### Data set: minimum direct gaps of crystals that contain nitrogen

We calculate the minimum direct gaps of 10 crystals that contain nitrogen with PBE+D3, running PySCF, and collect the results in this table. Before these calculations, we relax all crystal structures with PBEsol. The mean atomic mass does not come from the calculations. It follows directly from the formula.

| crystal | structure | mean atomic mass (u) | minimum direct gap (eV) |
|---|---|---|---|
| AlGa2BN4 | Pm | 29.16 | 2.9 |
| Ca2BrN | R-3m | 43.52 | 2.5 |
| Sn3N4 | I-43d | 58.88 | 0.5 |
| GaAlN2 | P3m1 | 31.18 | 2.9 |
| Sn3N4 | Fd-3m | 58.88 | 0.6 |
| Ge3N4 | P6_3/m | 39.13 | 2.0 |
| Sn3N4 | P6_3 | 58.88 | 0.3 |
| Al2Ga3InN6 | P3m1 | 38.50 | 0.9 |
| Si3N4 | P6_3/m | 20.04 | 4.5 |
| Al2GaInN4 | P-42m | 36.82 | 2.0 |

- A higher mean atomic mass generally goes with a smaller minimum direct gap in this table.
- Compare Ca2BrN with Al2Ga3InN6: Ca2BrN has a higher mean atomic mass (43.52 u against 38.50 u), and still its minimum direct gap is larger (2.5 eV against 0.9 eV).
- The minimum direct gap ranges from 0.3 eV for Sn3N4 (P6_3) to 4.5 eV for Si3N4.

These results describe crystals that may or may not be made in practice, and some of them exist only on paper.